The table below lists the density of states near the Fermi level and surface energy of 9 films with (101) faces, calculated with PBE in SIESTA.

```
crystal       crystal structure    film  DOS within 0.2 eV of the Fermi level (states/eV per atom)  surface energy (J/m²)
ZnIn2(101)               I4/mcm   8.7 Å                                                       0.46                    0.6
CsMn2P2(101)             I4/mmm   7.4 Å                                                       0.46                    0.8
PdPb2(101)               I4/mcm   4.5 Å                                                       0.50                    0.6
KNi2S2(101)              I4/mmm   3.7 Å                                                       0.68                    0.4
HfNbO4(101)              P4/mmm   8.7 Å                                                       0.75                    1.0
TiCu(101)                P4/nmm  13.8 Å                                                       0.81                    2.4
AuPt(101)                P4/mmm   9.1 Å                                                       1.00                    1.6
Sc2Co(101)               I4/mcm   4.2 Å                                                       1.11                    1.4
Zr2Ni(101)               I4/mcm   6.1 Å                                                       1.24                    1.9
```

For most pairs of crystals, the one with the higher surface energy also has the higher density of states near the Fermi level. CsMn2P2(101) and KNi2S2(101) run against this tendency. CsMn2P2(101) has the higher surface energy of the two (0.8 J/m² and 0.4 J/m²), while its density of states near the Fermi level is lower (0.46 states/eV per atom and 0.68 states/eV per atom). The highest surface energy in the table belongs to TiCu(101) (2.4 J/m²), the lowest to KNi2S2(101) (0.4 J/m²).